Calculated formation energy and volume per atom for crystals of space group P-3m1 that contain tin

I ran PBEsol calculations in SIESTA 5.4.2 on 13 crystals of space group P-3m1 that contain tin to get their formation energy and volume per atom. The table gives the results. I did not calculate the mean atomic mass. It comes from the chemical formula alone.

| crystal | mean atomic mass (u) | formation energy (eV/atom) | volume per atom (Å³) |
|---|---|---|---|
| SnSiO4 | 35.13 | -1.66 | 22.552 |
| SiSn | 73.40 | 0.23 | 27.206 |
| Ni5CuSn6 | 89.11 | -0.16 | 17.192 |
| NiCuSn2 | 89.91 | -0.10 | 17.645 |
| BaGa3Sn2 | 97.32 | -0.36 | 25.141 |
| Ge2SnTe2Se | 99.69 | -0.21 | 26.630 |
| NiAgSn2 | 101.00 | -0.07 | 19.547 |
| Cu3AuSn4 | 107.81 | -0.04 | 19.373 |
| CuAg5Sn6 | 109.60 | 0.04 | 22.189 |
| NiAuSn2 | 123.27 | -0.18 | 19.399 |
| Au3Sn2Sb4 | 146.15 | 0.05 | 26.082 |
| CuAu5Sn6 | 146.72 | -0.10 | 22.122 |
| AuPtSn2 | 157.37 | -0.31 | 21.446 |

In this set the formation energy does not follow the volume per atom in any clear way.